### Minimum direct gap and effective electron mass for a set of crystals that contain bismuth

This table holds the minimum direct gap and effective electron mass of 8 crystals that contain bismuth. All values were computed in VASP at the TPSS level. The crystal structures were relaxed beforehand with PBEsol, a different method from the one used for these values.

| crystal | structure | minimum direct gap (eV) | electron mass (mₑ) |
|---|---|---|---|
| Li3BiO4 | Pmn2_1 | 1.5 | 0.51 |
| Li2NbBiO6 | R-3 | 1.9 | 0.68 |
| Ba2TaBiO6 | C2/m | 2.6 | 0.48 |
| K4Ag2BiAs | Amm2 | 1.3 | 0.27 |
| Sc2AlBiO6 | P-6m2 | 2.2 | 0.66 |
| AgBiO2 | C2/m | 1.9 | 0.37 |
| LaBi3O8 | Cm | 1.3 | 1.99 |
| Lu2AlBiO6 | I4/m | 2.0 | 0.49 |

There is no clear connection here between the minimum direct gap and the effective electron mass. The effective electron mass ranges from 0.27 mₑ for K4Ag2BiAs up to 1.99 mₑ for LaBi3O8.